**Outward shift of the neighbours, maximum shift of a host atom and defect formation energy across silver vacancies**

Here is a table of 11 silver vacancies with their outward shift of the neighbours, maximum shift of a host atom and defect formation energy, all calculated with MACE-MPA-0 in MACE 0.3.16.

\begin{tabular}{lrrrrr}
\hline
crystal & crystal structure & defect & mean outward shift of neighbours (Å) & max. shift of a host atom (Å) & defect formation energy (eV) \\
\hline
Cu3AgO2 & R-3m & Ag vacancy, cell of 23 atoms & -0.19 & 0.19 & -0.12 \\
Ag3IBr2 & P-3m1 & Ag vacancy (next to 6 Br), cell of 23 atoms & 0.08 & 0.08 & -0.02 \\
Ag2O & Pn-3m & Ag vacancy, cell of 23 atoms & -0.25 & 0.25 & 0.00 \\
Zn3Ag3Ge2 & Pmm2 & Ag vacancy (site 1 of 2), cell of 31 atoms & -0.06 & 0.10 & 0.24 \\
InAg6Sn & P4/mmm & Ag vacancy (next to 8 Ag and 4 In), cell of 31 atoms & -0.04 & 0.07 & 0.55 \\
AgO & P4\_2/mmc & Ag vacancy, cell of 31 atoms & 0.18 & 0.18 & 0.60 \\
MgZnAg6 & P4/mmm & Ag vacancy (next to 8 Ag and 4 Zn), cell of 31 atoms & -0.05 & 0.08 & 0.64 \\
SrAg2Ge2 & I4/mmm & Ag vacancy, cell of 24 atoms & -0.10 & 0.10 & 0.72 \\
Ag & fcc & Ag vacancy, cell of 26 atoms & -0.03 & 0.03 & 0.77 \\
Cu3Ag & Cu3Au type & Ag vacancy, cell of 31 atoms & -0.08 & 0.08 & 0.99 \\
Na2CuAgO4 & Amm2 & Ag vacancy, +0.5\% biaxial strain in the (100) plane, cell of 31 atoms & 0.05 & 0.59 & 2.56 \\
\hline
\end{tabular}

For these crystals, knowing the outward shift of the neighbours does not help much in guessing the defect formation energy. Averaged over the 3 entries that contain copper, the defect formation energy is 1.14 eV, compared with 0.44 eV for the remaining ones. Of all the entries, the Ag vacancy in Na2CuAgO4 comes out with the highest defect formation energy (2.56 eV) and the Ag vacancy in Cu3AgO2 with the lowest (-0.12 eV). The defect energies are for neutral defects, with atoms exchanged with the pure elements.